# Band gaps results for crystals of space group P-4m2

The following band gaps values were obtained from PySCF calculations with PBE0. The set comprised 14 crystals of space group P-4m2. Structural relaxation had been done separately, with PBE. Unlike the other columns, the mean atomic mass came directly from the composition.

| crystal | band gap (eV) | mean atomic mass (u) |
|---|---|---|
| GeSiC2 | 3.168 | 31 |
| GaAlP2 | 3.054 | 40 |
| ScInN2 | 2.873 | 47 |
| SiSnC2 | 2.809 | 43 |
| InBN2 | 2.574 | 38 |
| Al4BiSb3 | 2.166 | 85 |
| GaInP2 | 2.149 | 62 |
| GaAlSb2 | 1.644 | 85 |
| Si3Ge | 1.610 | 39 |
| Si3Sn | 1.571 | 51 |
| Ga2SbP | 1.256 | 73 |
| HgCdSe2 | 0.918 | 118 |
| Hg2TeSe | 0.000 | 152 |
| SiSn3 | 0.000 | 96 |

As a rule, where the mean atomic mass was higher, the band gap was smaller. Against the tendency, Al4BiSb3 shows a higher mean atomic mass than Si3Sn (85 u vs. 51 u), while its band gap is larger (2.166 eV vs. 1.571 eV). The tendency also failed for ScInN2 compared with Si3Ge. The mean atomic mass was higher for ScInN2, at 47 u against 39 u for Si3Ge, and yet the band gap of ScInN2, at 2.873 eV, was larger than the 1.610 eV of Si3Ge.